Crystals of space group P3m1: effective electron mass and band gap

13 crystals of space group P3m1 were calculated with revTPSS in VASP. The table gives their effective electron mass and band gap. Geometry relaxation was done separately, with PBEsol.

<table>
<tr><th>crystal</th><th>electron mass (mₑ)</th><th>band gap (eV)</th></tr>
<tr><td>SiPbC2</td><td>0.09</td><td>0.3</td></tr>
<tr><td>AlB2PN2</td><td>0.51</td><td>0.5</td></tr>
<tr><td>ZrSiC2</td><td>0.53</td><td>0.6</td></tr>
<tr><td>Sc3AlIn2N6</td><td>0.39</td><td>0.7</td></tr>
<tr><td>Sc3GaIn2N6</td><td>0.38</td><td>0.7</td></tr>
<tr><td>Al2InAsP2</td><td>0.33</td><td>0.7</td></tr>
<tr><td>Ga2BP3</td><td>0.36</td><td>0.8</td></tr>
<tr><td>SiSnC2</td><td>0.35</td><td>1.1</td></tr>
<tr><td>YAlN2</td><td>0.24</td><td>1.7</td></tr>
<tr><td>Y2ScAlGa4N8</td><td>0.22</td><td>1.8</td></tr>
<tr><td>ZnS</td><td>0.18</td><td>2.4</td></tr>
<tr><td>Si2GeSnO8</td><td>0.57</td><td>2.9</td></tr>
<tr><td>HfSi2SnO8</td><td>1.09</td><td>3.3</td></tr>
</table>

The effective electron mass is largest for HfSi2SnO8 at 1.09 mₑ and smallest for SiPbC2 at 0.09 mₑ. In this set, band gap shows no clear dependence on effective electron mass. 3 entries contain tin. Their effective electron mass averages 0.67 mₑ, compared with 0.32 mₑ for the others.